Shear modulus, elastic constant C33, elastic constant C11 and bulk modulus of crystals of space group P4mm

The shear modulus, elastic constant C33, elastic constant C11 and bulk modulus given here for 8 crystals of space group P4mm were obtained by calculation, with PET-OMat-S as the method and UPET 0.3.1 as the code.

\begin{tabular}{lrrrr}
\hline
crystal & shear modulus (GPa) & C33 (GPa) & C11 (GPa) & bulk modulus (GPa) \\
\hline
Au5Pt3 & 24.94 & 189.54 & 220.62 & 170.4 \\
Mn2Fe2Ni5Pt & 67.24 & 217.12 & 261.69 & 162.3 \\
CoNiCu2 & 69.57 & 215.47 & 289.14 & 166.3 \\
TaIrRuGe & 77.16 & 382.54 & 387.91 & 233.1 \\
Ru4GeP & 86.21 & 491.42 & 320.91 & 224.6 \\
Ba2HfTiO6 & 89.79 & 199.63 & 288.54 & 137.6 \\
TaAlCoIr & 93.81 & 324.29 & 337.23 & 214.8 \\
Ta2CrWN2 & 160.58 & 502.82 & 527.11 & 308.7 \\
\hline
\end{tabular}

For most pairs of crystals in the table, the one whose elastic constant C33 is higher also has the higher elastic constant C11. The tendency does not hold for Mn2Fe2Ni5Pt and CoNiCu2. Here the crystal with the higher elastic constant C33 is Mn2Fe2Ni5Pt (217.12 GPa against 215.47 GPa), but the elastic constant C11 of Mn2Fe2Ni5Pt (261.69 GPa) is lower than that of CoNiCu2 (289.14 GPa). The 3 crystals that contain tantalum have a mean elastic constant C33 of 403.22 GPa, while the remaining crystals average 262.64 GPa. The highest elastic constant C33 in this set belongs to Ta2CrWN2 (502.82 GPa), and the lowest elastic constant C33 belongs to Au5Pt3 (189.54 GPa).